The following table reports calculated basal-plane product of resistivity and mean free path and lattice parameter a for 10 crystals of space group P3m1 that contain carbon, obtained with PBEsol in VASP.

```
crystal    basal-plane product of resistivity and mean free path (×10⁻¹⁶ Ω m²)  a (Å)
Hf2WCN2                                                                  8.896  2.995
NbCrMo2C2                                                                9.873  3.012
Zr2TaC2N                                                                10.649  3.230
TaNbMo2C2                                                               11.984  3.080
Ta2Nb2CN                                                                12.328  3.105
AlWPC                                                                   14.275  3.584
Zr2MoC2N                                                                14.324  3.218
HfNbMo2C2                                                               16.964  3.095
Nb2MoCN2                                                                22.405  2.923
Ta2NbVC2                                                                31.096  3.055
```

Within this set, the lattice parameter a and the basal-plane product of resistivity and mean free path show no clear relation to each other. The largest lattice parameter a in the table belongs to AlWPC (3.584 Å) and the smallest lattice parameter a to Nb2MoCN2 (2.923 Å).